This table covers 18 films that contain cadmium. For each crystal it gives surface energy, electron affinity and ionisation energy, as calculated with PBEsol in VASP.

| crystal | crystal structure | film | surface energy (J/m²) | electron affinity (eV) | ionisation energy (eV) |
|---|---|---|---|---|---|
| Mg2CdO3(110) | I4/mmm | 6.7 Å | 0.655 | 3.221 | 4.6 |
| K2ZnCdBi2(11-20) | P-6m2 | 9.6 Å | 0.363 | 3.234 | 3.9 |
| Zn4CdSeS4(11-20) | R3m | 3.9 Å | 0.361 | 3.481 | 6.0 |
| Zn4CdSe5(100) | I-4m2 | 4.0 Å | 0.323 | 3.517 | 5.6 |
| Cd4Te2SeS(010) | Cm | 4.4 Å | 0.235 | 3.610 | 5.6 |
| MgZn2CdTe4(010) | Cm | 11.0 Å | 0.314 | 3.621 | 5.3 |
| Mg3ZnCd2Te6(010) | Cm | 13.6 Å | 0.322 | 3.757 | 5.5 |
| Zn3Cd2S5(11-20) | R3m | 5.9 Å | 0.445 | 3.814 | 6.1 |
| MgCdS2(11-20) | R3m | 8.1 Å | 0.517 | 3.909 | 6.3 |
| MgCd2O3(11-20) | P3m1 | 3.4 Å | 0.766 | 3.920 | 5.7 |
| Cd2PI(11-20) | R3m | 8.7 Å | 0.257 | 3.946 | 5.3 |
| CdAs(010) | Pbca | 11.7 Å | 0.527 | 4.199 | 4.6 |
| CdHg4Te5(100) | I-4m2 | 9.2 Å | 0.202 | 4.267 | 5.0 |
| Cd2TeSe(11-20) | P3m1 | 13.3 Å | 0.230 | 4.295 | 5.4 |
| Cd2SeS(11-20) | R3m | 8.4 Å | 0.355 | 4.343 | 5.9 |
| CdGeP2(110) | I-42d | 10.1 Å | 0.710 | 4.484 | 5.4 |
| V2CdO6(010) | C2/m | 7.2 Å | 0.508 | 4.750 | 7.5 |
| CdGeN2(11-20) | P3m1 | 9.9 Å | 0.616 | 4.879 | 5.0 |

Sorting the table by the surface energy does not bring the electron affinities into any clear order. In the table, 3 crystals contain oxygen. Their mean surface energy is 0.643 J/m², against 0.385 J/m² for the rest.